For 10 crystals of space group P6_3/mmc, the maximum atomic spin moments were calculated with r2SCAN, using VASP. The values are collected below. These values rest on structures relaxed earlier with PBE+U. The mean atomic mass needs no calculation of the crystal. It is fixed by the chemical formula.

| crystal | mean atomic mass (u) | max. spin moment of an atom (μB) |
|---|---|---|
| Sr3VIr2O9 | 56.1 | 0.4 |
| Sr3NiIr2O9 | 56.7 | 1.7 |
| Sr3Cr2WO9 | 46.3 | 2.7 |
| Mg4CrInO7 | 28.9 | 2.9 |
| MnAlCu2O5 | 32.1 | 3.8 |
| InFeCo2O5 | 40.9 | 4.0 |
| Mn2AlGaO5 | 31.8 | 4.5 |
| Mn2CrInO5 | 39.6 | 4.5 |
| KMnBO3 | 25.5 | 4.6 |
| K3Mn2NiF9 | 30.5 | 4.6 |

Averaged over the 3 crystals that contain strontium, the maximum atomic spin moment is 1.6 μB. Over the rest it is 4.1 μB. On the whole, the maximum atomic spin moment falls as the mean atomic mass rises: where the mean atomic mass is higher, the maximum atomic spin moment tends to be smaller. Compare Mn2CrInO5 and Mg4CrInO7: the mean atomic mass is 39.6 u for Mn2CrInO5 and 28.9 u for Mg4CrInO7, while the maximum atomic spin moment is 4.5 μB and 2.9 μB. So here the higher mean atomic mass goes with the larger maximum atomic spin moment.